Density of states near the Fermi level and work function for a set of films with (110) faces

The table below lists 6 films with (110) faces with their density of states near the Fermi level and work function, all calculated with PBEsol in GPAW 26.7.0.

```
crystal        crystal structure                     film  DOS within 0.2 eV of the Fermi level (states/eV per atom)  work function (eV)
AlFeCo2(110)             Heusler                    4.0 Å                                                        1.1                 4.8
TiFe(110)                      –  12 Å, Fe at the surface                                                        0.7                 4.5
TiTaRu2(110)                   –   9 Å, Ta at the surface                                                        0.6                 4.8
InRh(110)              CsCl type                    6.8 Å                                                        0.6                 4.7
MoSiGe(110)                 I4mm                   11.5 Å                                                        0.5                 4.3
HfTiNbN3(110)               I4mm                    4.4 Å                                                        0.5                 2.9
```

Crystals with a higher density of states near the Fermi level tend to have a larger work function as well, though not in every case. For TiFe(110) against TiTaRu2(110) it works the other way: the higher density of states near the Fermi level belongs to TiFe(110) (0.7 states/eV per atom against 0.6 states/eV per atom), but the work function of TiFe(110) is smaller (4.5 eV against 4.8 eV).